# Comparison of crystals that contain germanium by density, minimum direct gap and volume per atom

The density, minimum direct gap and volume per atom of 8 crystals that contain germanium follow, all computed in the unnamed code with PBEsol.

| crystal | structure | density (g/cm³) | minimum direct gap (eV) | volume per atom (Å³) |
|---|---|---|---|---|
| ZnGeO3 | R-3 | 6.24 | 2.5 | 9.9 |
| BaAg2GeS4 | I-42m | 5.05 | 0.9 | 22.8 |
| GeF4 | I-43m | 2.77 | 6.1 | 17.9 |
| Mg2Ge | antifluorite | 3.12 | 1.0 | 21.5 |
| GeSe | GeS type | 6.04 | 0.6 | 20.8 |
| Ge2Sb2Te5 | P-3m1 | 6.54 | 0.1 | 28.9 |
| RbGeBr3 | P2_1/m | 3.86 | 3.0 | 34.2 |
| ZnGeP2 | chalcopyrite | 4.22 | 1.2 | 19.7 |

Of all entries, GeF4 has the largest minimum direct gap, 6.1 eV, and Ge2Sb2Te5 the smallest, 0.1 eV. Sorting by minimum direct gap roughly reverses the order by density: the larger the minimum direct gap, the lower the density, on the whole. Not every pair follows the rule. The minimum direct gap of ZnGeO3 is larger than that of BaAg2GeS4, 2.5 eV against 0.9 eV, yet its density, 6.24 g/cm³, is higher than that of BaAg2GeS4, 5.05 g/cm³.